For 8 films with (010) faces, I calculated the mean nearest-neighbour distance, surface energy and density of states near the Fermi level with PBE in SIESTA, and the results are in the table below.

| crystal | crystal structure | film | mean nearest-neighbour distance (Å) | surface energy (J/m²) | DOS within 0.2 eV of the Fermi level (states/eV per atom) |
|---|---|---|---|---|---|
| NbWMo(010) | Fmm2 | 6.8 Å | 2.74 | 3.0 | 1.153 |
| NbMo2(010) | Fmmm | 9.0 Å | 2.72 | 2.7 | 0.816 |
| NiSi(010) | Pnma | 8.5 Å | 2.28 | 2.0 | 0.403 |
| Pt3Ge(010) | C2/m | 7.8 Å | 2.51 | 1.9 | 0.729 |
| TiTaNbC3(010) | Imm2 | 4.4 Å | 2.15 | 1.8 | 0.438 |
| YNi(010) | Pnma | 8.1 Å | 2.58 | 1.5 | 0.751 |
| Ni2SiGe(010) | P2_1/m | 3.4 Å | 2.26 | 1.5 | 0.659 |
| Li2CuO2(010) | Immm | 3.7 Å | 1.92 | 0.7 | 0.689 |

- Crystals with a higher density of states near the Fermi level mostly have a larger mean nearest-neighbour distance as well, though not in every case.
- Against this, Li2CuO2(010) has a higher density of states near the Fermi level than NiSi(010) (0.689 states/eV per atom against 0.403 states/eV per atom), while its mean nearest-neighbour distance is smaller: 1.92 Å against 2.28 Å.
- NbWMo(010) has the largest mean nearest-neighbour distance in the table, at 2.74 Å, and Li2CuO2(010) the smallest, at 1.92 Å.